# Data for point defects in crystals that contain tantalum: calculated maximum gap near the Fermi level and defect formation energy

Listed here are 7 point defects in crystals that contain tantalum with their maximum gap near the Fermi level and defect formation energy. These are calculated values, obtained with PBEsol in SIESTA, not measurements.

```
crystal     crystal structure                                     defect  max. gap near the Fermi level (eV)  defect formation energy (eV)
BaLi2Ta2O7             I4/mmm               Ta vacancy, cell of 23 atoms                               1.513                         17.77
LiTaO3                    R-3          Ta interstitial, cell of 41 atoms                               2.240                          3.63
Ta2O5                    Cmmm  O vacancy (site 2 of 3), cell of 27 atoms                               1.481                          2.04
Y2TaNbO8                   C2           O interstitial, cell of 25 atoms                               3.170                          1.17
Ba2LaTaO6                C2/m        La-on-Ba antisite, cell of 30 atoms                               3.644                          0.89
MgTaNbO6              P-42_1m        Nb-on-Ta antisite, cell of 36 atoms                               2.270                          0.80
Li2TaNbO6                  R3        Nb-on-Ta antisite, cell of 40 atoms                               3.419                          0.77
```

Broadly, the maximum gap near the Fermi level moves against the defect formation energy: a higher defect formation energy mostly goes with a smaller maximum gap near the Fermi level. One exception is the Ta vacancy in BaLi2Ta2O7. Its defect formation energy is higher than that of the O vacancy in Ta2O5 (17.77 eV against 2.04 eV), yet its maximum gap near the Fermi level is larger (1.513 eV against 1.481 eV). Among these crystals the maximum gap near the Fermi level is largest for the La-on-Ba antisite in Ba2LaTaO6 and smallest for the O vacancy in Ta2O5, with values of 3.644 eV and 1.481 eV. Only neutral defects are included. Their energies are given for exchange of atoms with the pure elements.